Here are 16 films with (001) faces with their ionisation energy, electron affinity and mean nearest-neighbour distance. These values come from PBE calculations run in Quantum ESPRESSO 7.5.

| crystal | crystal structure | film | ionisation energy (eV) | electron affinity (eV) | mean nearest-neighbour distance (Å) |
|---|---|---|---|---|---|
| GeSnO4(001) | P2_1/c | 10.3 Å | 7.205 | 6.166 | 1.88 |
| BiAsO4(001) | I4_1/a | 11.9 Å | 7.287 | 4.848 | 1.85 |
| TiO2(001) | P2_1/c | 7.5 Å | 7.642 | 4.803 | 1.83 |
| ZnWO4(001) | P2/c | 7.5 Å | 7.541 | 4.768 | 1.84 |
| PtSb2(001) | Pa-3 | 6.5 Å | 4.599 | 4.454 | 2.63 |
| SiO2(001) | rutile | 8.1 Å | 6.824 | 4.344 | 1.70 |
| SnTe(001) | rock salt | 16.0 Å | 4.174 | 3.856 | 3.07 |
| Nb3N5(001) | Cmcm | 15.5 Å | 4.748 | 3.813 | 1.97 |
| HfTiO4(001) | P2/c | 10.2 Å | 6.042 | 3.811 | 1.95 |
| ZrSiO4(001) | I4_1/a | 13.3 Å | 7.394 | 3.382 | 1.74 |
| PbS(001) | rock salt | 18.0 Å | 4.488 | 3.341 | 2.79 |
| Sc2InN3(001) | Immm | 9.7 Å | 3.802 | 3.027 | 2.15 |
| LaNbO4(001) | I4_1/a | 11.7 Å | 6.910 | 2.986 | 1.97 |
| ZrO2(001) | I4_1/amd | 8.1 Å | 5.940 | 2.686 | 2.08 |
| SnF2(001) | P4_12_12 | 10.6 Å | 5.615 | 2.355 | 2.12 |
| BaSrS2(001) | – | 12 Å, Ba at the surface | 3.815 | 1.571 | 3.03 |

- In this set, SnTe(001) has the largest mean nearest-neighbour distance, 3.07 Å, and SiO2(001) the smallest, 1.70 Å.
- There is a general tendency for the ionisation energy to be lower when the mean nearest-neighbour distance is larger, but it is a tendency, not a strict rule.
- BiAsO4(001) and SiO2(001) go against the trend. The mean nearest-neighbour distance is larger for BiAsO4(001) (1.85 Å versus 1.70 Å), but the ionisation energy of BiAsO4(001) (7.287 eV) is higher than that of SiO2(001) (6.824 eV).
- Likewise, SnTe(001) does not follow the pattern when compared with Sc2InN3(001). Its mean nearest-neighbour distance is larger, at 3.07 Å against 2.15 Å, while its ionisation energy, at 4.174 eV, is higher than that of Sc2InN3(001), which is 3.802 eV.
- With a mean nearest-neighbour distance of 2.15 Å for Sc2InN3(001) and 2.12 Å for SnF2(001), the two are close in that respect, yet the ionisation energy is quite different (3.802 eV versus 5.615 eV).